We ran WC calculations in SIESTA for 7 crystals that contain oxygen. The table shows the resulting density of states near the Fermi level and net spin moment per atom. All calculations start from structures relaxed with PBE.

| crystal | structure | DOS within 0.2 eV of the Fermi level (states/eV per atom) | net moment per atom (μB) |
|---|---|---|---|
| Mn2O3 | R-3c | 0.44 | 1.59 |
| VO2 | rutile | 0.50 | 0.33 |
| VO2 | I4_1/amd | 0.66 | 0.33 |
| CrHg2O4 | I4/mmm | 0.31 | 0.14 |
| Mg2CuO3 | Immm | 0.53 | 0.13 |
| LuScTi2O6 | P-3m1 | 0.49 | 0.06 |
| Zn2CdCuO4 | Amm2 | 0.54 | 0.00 |

The largest net spin moment per atom in the table belongs to Mn2O3, at 1.59 μB. The smallest belongs to Zn2CdCuO4, at 0.00 μB. Sorting by density of states near the Fermi level does not bring any clear order into the net spin moment per atom.